Here 6 crystals of space group P3m1 appear with their density, mean nearest-neighbour distance and formation energy, each computed with r2SCAN using VASP 6.6.1.

```json
[
  {"crystal": "ZrHfCrN3", "density (g/cm³)": 9.296, "mean nearest-neighbour distance (Å)": 2.1817, "formation energy (eV/atom)": -1.567},
  {"crystal": "Zr3Hf3C4", "density (g/cm³)": 9.199, "mean nearest-neighbour distance (Å)": 2.2528, "formation energy (eV/atom)": -0.892},
  {"crystal": "HgSnPbS3", "density (g/cm³)": 7.186, "mean nearest-neighbour distance (Å)": 2.8558, "formation energy (eV/atom)": -0.368},
  {"crystal": "TiAl", "density (g/cm³)": 3.748, "mean nearest-neighbour distance (Å)": 2.7977, "formation energy (eV/atom)": -0.109},
  {"crystal": "TaW5CN5", "density (g/cm³)": 15.146, "mean nearest-neighbour distance (Å)": 2.1127, "formation energy (eV/atom)": -0.016},
  {"crystal": "GaIn2B3Sb6", "density (g/cm³)": 5.875, "mean nearest-neighbour distance (Å)": 2.4374, "formation energy (eV/atom)": 0.322}
]
```

In most pairs of crystals, the one with the larger mean nearest-neighbour distance has the lower density. HgSnPbS3 and TiAl go against this tendency: HgSnPbS3 has the larger mean nearest-neighbour distance (2.8558 Å against 2.7977 Å), yet its density is higher (7.186 g/cm³ against 3.748 g/cm³). HgSnPbS3 has the largest mean nearest-neighbour distance in the table, 2.8558 Å, and TaW5CN5 the smallest, 2.1127 Å.